Calculated change in volume per atom and maximum gap near the Fermi level of point defects in crystals that contain sulfur

Using HSE06 as implemented in the unnamed plane-wave code, the change in volume per atom and maximum gap near the Fermi level were computed for 9 point defects in crystals that contain sulfur. The table summarizes these values.

| crystal | crystal structure | defect | change in volume (%) | max. gap near the Fermi level (eV) |
|---|---|---|---|---|
| CuSbS2 | Pnma | 6.25% I | 4.19 | 0.652 |
| Ag3AsS4 | Pmn2_1 | 25% Bi | 2.52 | 1.026 |
| CdS | zinc blende | Ca-doped, cell of 32 atoms | 1.27 | 2.237 |
| TiS2 | Fd-3m | 12.5% Se | 0.88 | 0.581 |
| ZnS | zinc blende | 3.7% Rh | 0.28 | 2.048 |
| ZnCd6Se3S4 | R3m | P-doped, cell of 42 atoms | 0.04 | 1.476 |
| AlAgS2 | P3m1 | Zn-doped, cell of 36 atoms | −0.10 | 2.695 |
| PbS | rock salt | 3.7% Mg | −1.20 | 0.966 |
| PdS | P4_2/m | O-doped, cell of 32 atoms | −2.32 | 0.890 |

Among the crystals in the table, Zn-doped AlAgS2 has the largest maximum gap near the Fermi level, at 2.695 eV, and TiS2 with 12.5% Se the smallest, at 0.581 eV. Knowing the change in volume per atom of a crystal in this table does not allow a reliable guess at its maximum gap near the Fermi level.